# Band gap and volume per atom in crystals that contain indium, calculated values

The table holds 18 crystals that contain indium. It lists their band gap and volume per atom. GPAW was used to compute these with MS2. The mean atomic mass is not a calculated result. It follows from the formula.

```
crystal                band gap (eV)  volume per atom (Å³)  mean atomic mass (u)
In2Au (antifluorite)             0.0                  22.9                142.20
Ga3In3As5N (Pm)                  0.0                  23.1                 78.52
In4SbAs3 (P-43m)                 0.0                  29.7                100.73
In3SbAs2 (I-4m2)                 0.0                  30.2                102.68
ScInPd2 (Heusler)                0.0                  17.2                 93.15
InPt3 (Cu3Au type)               0.0                  15.8                175.01
GaIn2As2P (Imm2)                 0.4                  25.5                 80.03
AlGaInSb2As (Cm)                 0.7                  28.5                 88.33
GaInAsP (Pmm2)                   0.7                  24.2                 72.61
AlGaIn2As4 (P-42m)               0.7                  25.4                 78.25
GaIn2BP4 (P-4m2)                 0.9                  20.4                 54.26
InAlSb2 (P-4m2)                  1.0                  31.6                 96.33
InP (zinc blende)                1.0                  25.6                 72.90
TaInPt (half-Heusler)            1.1                  19.7                163.62
AlGaIn2As2P2 (Fmm2)              1.2                  24.1                 67.27
InHF2 (P4/mmm)                   1.5                  16.3                 38.46
AlIn2P3 (I-4m2)                  1.8                  23.7                 58.26
AlInP2 (P-4m2)                   1.9                  22.9                 50.94
```

The volume per atom ranges from 15.8 Å³ to 31.6 Å³. The low end is InPt3. The high end is InAlSb2. The volume per atom and the mean atomic mass seem unrelated in this set.

4 crystals contain antimony. Their mean volume per atom is 30.0 Å³. The mean for the others is 21.9 Å³. Compare In2Au with Ga3In3As5N. Their volumes per atom are close, 22.9 Å³ and 23.1 Å³. Their mean atomic masses are not, 142.20 u and 78.52 u.